Calculated band gaps for crystals that contain lithium

The table below lists the band gaps of 15 crystals that contain lithium, calculated with SCAN in GPAW 26.7.0. Structural relaxation was carried out separately, with PBE, prior to these calculations. The mean atomic mass follows from the formula alone and is not computed.

| crystal | mean atomic mass (u) | band gap (eV) |
|---|---|---|
| LiAlO2 (R-3m) | 16 | 6.98 |
| Li2O (antifluorite) | 10 | 5.65 |
| NaLi7O4 (P-43m) | 11 | 5.02 |
| Li2ZrO3 (C2/c) | 26 | 4.47 |
| Li2GeS3 (Cc) | 30 | 2.69 |
| LiAgF2 (Pmn2_1) | 38 | 1.54 |
| Na2LiS3 (Amm2) | 25 | 0.95 |
| Li6LaYSb4 (P2/m) | 63 | 0.18 |
| Li3GaIn (R3m) | 41 | 0.00 |
| BaCaLiMgZn2 (Pm) | 57 | 0.00 |
| LiInPCl (P-6m2) | 47 | 0.00 |
| Li6LaYBi4 (P2/m) | 92 | 0.00 |
| Li2Au (R3m) | 70 | 0.00 |
| Li2Ag (R3m) | 41 | 0.00 |
| Li5Sn2 (R-3m) | 39 | 0.00 |

A larger band gap mostly goes with a lower mean atomic mass in this table. The trend does not hold for every pair. Li6LaYSb4 has the larger band gap (0.18 eV against 0.00 eV), yet its mean atomic mass is higher than that of Li5Sn2 (63 u against 39 u). Of the crystals in the table, 4 contain oxygen. Their mean band gap is 5.53 eV, against 0.49 eV for the others.